# A table of volume per atom and density for crystals of two elements

Using PBEsol in VASP, we calculated the volume per atom and density of 6 crystals of two elements, and the results are listed below. The mean atomic mass is not a calculated result. It follows directly from the formula.

| crystal | structure | volume per atom (Å³) | density (g/cm³) | mean atomic mass (u) |
|---|---|---|---|---|
| MgF2 | P4_2/mnm | 10.9 | 3.17 | 21 |
| InSb3 | R3m | 26.4 | 7.54 | 120 |
| TiOs3 | Cu3Au type | 14.2 | 18.07 | 155 |
| MgBe3 | Fm-3m | 10.8 | 1.97 | 13 |
| TaN | wurtzite | 12.8 | 12.65 | 97 |
| ZnS | rock salt | 15.8 | 5.11 | 49 |

Crystals with a larger volume per atom tend to have a higher mean atomic mass as well, though there are exceptions. Counterexample: InSb3, volume per atom 26.4 Å³, mean atomic mass 120 u, against TiOs3, volume per atom 14.2 Å³, mean atomic mass 155 u. The volume per atom is larger for InSb3, the mean atomic mass lower. The table spans volume per atom values from 10.8 Å³ for MgBe3 up to 26.4 Å³ for InSb3.